For 9 crystals of space group C2/m, density, formation energy and volume per atom were computed with UPET at the PET-OMAD-S level and are collected below. The mean atomic mass is not a calculated result but follows from the formula.

```
crystal     mean atomic mass (u)  density (g/cm³)  formation energy (eV/atom)  volume per atom (Å³)
BaHfH6                      40.2            7.140                       -0.33                   9.4
Ti7NbN8                     33.8            5.940                       -1.87                   9.4
TiVB2                       30.1            5.224                       -0.89                   9.6
Sc3BiN4                     50.0            6.655                       -1.30                  12.5
VWSi4                       57.9            7.414                       -0.50                  13.0
TiNb2Al9                    39.7            4.217                       -0.41                  15.6
GaInP2                      61.6            5.576                       -0.04                  18.4
Sn6Te3Se2S                 107.1            6.331                       -0.36                  28.1
Pb4TeSe2S                  143.3            8.231                       -0.48                  28.9
```

Crystals that contain titanium (3 in total) have a mean volume per atom of 11.5 Å³, against 18.4 Å³ for the others. Where the mean atomic mass is higher, the volume per atom is usually larger too. Compared with TiNb2Al9, Sc3BiN4 has a higher mean atomic mass (50.0 u versus 39.7 u) and yet a smaller volume per atom (12.5 Å³ versus 15.6 Å³).